The table below lists minimum direct gap and mean nearest-neighbour distance for 14 crystals of two elements, all calculated with revPBE in SIESTA.

<table>
<tr><th>crystal</th><th>structure</th><th>minimum direct gap (eV)</th><th>mean nearest-neighbour distance (Å)</th></tr>
<tr><td>Cu2O</td><td>Pn-3m</td><td>0.4</td><td>1.884</td></tr>
<tr><td>ZnO</td><td>P4_2/mnm</td><td>1.1</td><td>1.981</td></tr>
<tr><td>Ge3N4</td><td>P6_3/m</td><td>1.5</td><td>1.875</td></tr>
<tr><td>SnO2</td><td>C222_1</td><td>1.9</td><td>1.990</td></tr>
<tr><td>Ga2O3</td><td>R-3c</td><td>2.3</td><td>1.973</td></tr>
<tr><td>MgTe</td><td>wurtzite</td><td>2.5</td><td>2.848</td></tr>
<tr><td>TiO2</td><td>C2/m</td><td>2.9</td><td>1.870</td></tr>
<tr><td>Ta2O5</td><td>Pmmn</td><td>3.0</td><td>1.916</td></tr>
<tr><td>TiO2</td><td>Pnma</td><td>3.2</td><td>1.847</td></tr>
<tr><td>BeSe</td><td>zinc blende</td><td>4.5</td><td>2.246</td></tr>
<tr><td>HfO2</td><td>P3_121</td><td>4.7</td><td>1.955</td></tr>
<tr><td>SiO2</td><td>P3_121</td><td>6.1</td><td>1.640</td></tr>
<tr><td>SiO2</td><td>P3_221</td><td>6.1</td><td>1.640</td></tr>
<tr><td>MgF2</td><td>P4_2/mnm</td><td>6.6</td><td>2.059</td></tr>
</table>

For Cu2O the mean nearest-neighbour distance is 1.884 Å, for Ta2O5 it is 1.916 Å, which is nearly the same. The minimum direct gap, however, is 0.4 eV for Cu2O and 3.0 eV for Ta2O5. The mean nearest-neighbour distance and the minimum direct gap appear to vary independently across this table.